# Maximum zone-centre phonon frequency without LO shift, lattice parameter a and elastic constant C44 for a set of crystals of space group P-4m2 that contain antimony

The maximum zone-centre phonon frequency without LO shift, lattice parameter a and elastic constant C44 listed here for 11 crystals of space group P-4m2 that contain antimony are calculated values (PBE, the unnamed code).

<table>
<tr><th>crystal</th><th>max. phonon at Γ, no LO shift (cm⁻¹)</th><th>a (Å)</th><th>C44 (GPa)</th></tr>
<tr><td>InAuSb2</td><td>153</td><td>4.63</td><td>8.26</td></tr>
<tr><td>In2SbP</td><td>265</td><td>4.44</td><td>29.81</td></tr>
<tr><td>TiAl2GaSb4</td><td>309</td><td>4.39</td><td>14.82</td></tr>
<tr><td>Al2GaTlSb4</td><td>307</td><td>4.49</td><td>30.11</td></tr>
<tr><td>Ga6BiSb5</td><td>213</td><td>4.42</td><td>33.74</td></tr>
<tr><td>In6BiSb5</td><td>170</td><td>4.72</td><td>23.78</td></tr>
<tr><td>Al6BiSb5</td><td>324</td><td>4.43</td><td>35.08</td></tr>
<tr><td>GaInSb2</td><td>188</td><td>4.54</td><td>29.32</td></tr>
<tr><td>Al2SbAs</td><td>348</td><td>4.23</td><td>42.26</td></tr>
<tr><td>Al2GaInSb4</td><td>314</td><td>4.47</td><td>32.83</td></tr>
<tr><td>InBSb2</td><td>471</td><td>4.11</td><td>34.12</td></tr>
</table>

Al2SbAs has the highest elastic constant C44 in the table (42.26 GPa), and InAuSb2 has the lowest elastic constant C44 (8.26 GPa). On the whole, the elastic constant C44 is higher for crystals whose maximum zone-centre phonon frequency without LO shift is higher.

The tendency fails for TiAl2GaSb4 compared with Ga6BiSb5. Its maximum zone-centre phonon frequency without LO shift is higher (309 cm⁻¹ against 213 cm⁻¹), but its elastic constant C44 is lower (14.82 GPa against 33.74 GPa). With almost equal maximum zone-centre phonon frequencies without LO shift, 309 cm⁻¹ for TiAl2GaSb4 and 307 cm⁻¹ for Al2GaTlSb4, the two crystals still differ clearly in elastic constant C44: 14.82 GPa against 30.11 GPa.